Computed values for crystals of space group C2/m that contain sulfur: volume per atom, density and band gap

The following data cover 16 crystals of space group C2/m that contain sulfur. Their volume per atom, density and band gap were calculated with r2SCAN+D3(BJ), using VASP. The column of mean atomic mass follows directly from each formula rather than from the calculations.

```
crystal	volume per atom (Å³)	mean atomic mass (u)	density (g/cm³)	band gap (eV)
MnH4S2Cl2	16.386	21.6	2.18	2.54
VMoS4	17.436	45.9	4.37	0.00
ReWS4	17.796	83.0	7.75	0.00
TaNbS4	19.199	67.0	5.80	0.00
ZnPS3	19.569	38.5	3.27	2.60
Pt2SnS6	20.792	77.9	6.22	1.31
Hf2PtS6	21.117	82.7	6.50	1.38
GeSeS	21.361	61.2	4.76	0.24
Pt2TeSeS2	21.774	110.1	8.40	0.00
Zr2Hf3S10	22.389	69.2	5.13	1.23
Zn3Bi2S2Cl8	23.634	64.1	4.51	3.04
InS	23.654	73.4	5.16	1.52
Cd3Bi2S2Cl8	25.994	73.5	4.70	3.05
Hg3Bi2S2Cl8	26.646	91.2	5.68	3.40
HfTeS	26.820	112.7	6.98	0.00
Sb4Te3S3	29.124	96.6	5.51	0.00
```

The density ranges from 2.18 g/cm³ for MnH4S2Cl2 to 8.40 g/cm³ for Pt2TeSeS2. There is a general tendency for a higher mean atomic mass to be accompanied by a higher density. The tendency does not hold for Cd3Bi2S2Cl8 and TaNbS4. Here the crystal with the higher mean atomic mass, Cd3Bi2S2Cl8 (73.5 u against 67.0 u), has the lower density (4.70 g/cm³ against 5.80 g/cm³). Cd3Bi2S2Cl8 is less dense than TaNbS4 even though its atoms weigh more on average. Each atom occupies more space (25.994 Å³ compared with 19.199 Å³), and as density is the mean atomic mass over the volume per atom, this is what decides it. Of the crystals listed, 3 contain platinum. Their mean density is 7.04 g/cm³, compared with 5.06 g/cm³ for the others. Replacing one element by the next in its group raises the density each time: Zn3Bi2S2Cl8 4.51 g/cm³, Cd3Bi2S2Cl8 4.70 g/cm³, Hg3Bi2S2Cl8 5.68 g/cm³.